## Maximum zone-centre phonon frequency without LO shift, density and elastic constant C13 for a set of crystals that contain iron

Below are 9 crystals that contain iron with their maximum zone-centre phonon frequency without LO shift, density and elastic constant C13. The values come from calculations with MEAM, run in LAMMPS 22 Jul 2025.

| crystal | structure | max. phonon at Γ, no LO shift (cm⁻¹) | density (g/cm³) | C13 (GPa) |
|---|---|---|---|---|
| Fe5Ni | R-3m | 298 | 6.9 | 119.11 |
| Mn6FeNi7 | P4/mmm | 304 | 8.1 | 146.04 |
| Mn3Fe2Ni5 | P4/mmm | 300 | 8.1 | 152.53 |
| MnFeNi2 | P4mm | 280 | 8.2 | 136.85 |
| Fe3Co3Ni4 | P4mm | 286 | 8.5 | 137.01 |
| Fe2Co3Ni3 | P-4m2 | 301 | 8.5 | 158.81 |
| CrFe2Co2Ni7 | P-4m2 | 299 | 8.5 | 150.43 |
| FeCo3Ni | R3m | 281 | 8.6 | 129.69 |
| FeCo6Ni7 | P4/mmm | 300 | 8.7 | 170.22 |

The maximum zone-centre phonon frequency without LO shift and the elastic constant C13 tend to rise together. A higher maximum zone-centre phonon frequency without LO shift mostly goes with a higher elastic constant C13. Mn6FeNi7 is an exception. Its maximum zone-centre phonon frequency without LO shift is higher than that of FeCo6Ni7 (304 cm⁻¹ against 300 cm⁻¹). But its elastic constant C13 is lower: 146.04 GPa against 170.22 GPa. The elastic constant C13 is highest for FeCo6Ni7 (170.22 GPa) and lowest for Fe5Ni (119.11 GPa).